## Mean nearest-neighbour distance, maximum zone-centre phonon frequency without LO shift, density and minimum optical phonon frequency of crystals of space group I4/m

The table lists mean nearest-neighbour distance, maximum zone-centre phonon frequency without LO shift, density and minimum optical phonon frequency for 8 crystals of space group I4/m. All values were calculated with PET-MAD-S 1.6 in UPET.

| crystal | mean nearest-neighbour distance (Å) | max. phonon at Γ, no LO shift (cm⁻¹) | density (g/cm³) | min. optical phonon at Γ (cm⁻¹) |
|---|---|---|---|---|
| MgCd2WO6 | 2.0044 | 878.4 | 7.67 | −189.78 |
| Ca2ZnWO6 | 2.0237 | 843.0 | 6.05 | −139.74 |
| Sc4AlN5 | 2.1387 | 606.7 | 4.29 | 76.57 |
| Sc4GaN5 | 2.1965 | 576.0 | 4.83 | 71.64 |
| Sc4InN5 | 2.2152 | 547.7 | 5.23 | 173.65 |
| CuWPb2S6 | 2.4832 | 417.9 | 6.87 | −47.84 |
| Sc5GeTe4 | 2.7795 | 249.6 | 5.44 | 61.05 |
| CdSn4Se5 | 2.8724 | 141.9 | 6.13 | −44.21 |

Without exception, ranking by maximum zone-centre phonon frequency without LO shift turns the ranking by mean nearest-neighbour distance upside down. The mean nearest-neighbour distance ranges from 2.0044 Å for MgCd2WO6 to 2.8724 Å for CdSn4Se5.

In this table, a negative frequency marks an imaginary mode. Such a mode means that the structure is not stable in this form.